## Values of volume per atom and formation energy for crystals of space group I4/mmm

The table lists volume per atom and formation energy for 17 crystals of space group I4/mmm. All values were calculated with PET-OMAD-S in UPET 0.3.1.

```
crystal,volume per atom (Å³),formation energy (eV/atom)
Pb4Se3S,27.8,-0.529
Ge3Te2S,23.6,-0.100
VRh8,13.3,-0.180
TaAl2Cu,15.1,-0.068
HfTa2C3,11.3,-0.825
BaAl2Ga2,22.4,-0.340
Hf2TaNbC4,11.5,-0.867
MgAg3,16.9,-0.172
ZrGa3,16.7,-0.547
TaAu2,16.9,-0.076
Zr4P4C,23.6,-0.568
Ba2CaN2,25.2,-0.373
Al2Cd,18.1,0.094
BaHg2As2,25.6,-0.437
Al3W,14.9,-0.125
Li2BC2,9.5,0.770
YCu2Si2,15.3,-0.664
```

The formation energy is highest for Li2BC2 (0.770 eV/atom) and lowest for Hf2TaNbC4 (-0.867 eV/atom). Sorting these crystals by formation energy gives no clear order in volume per atom.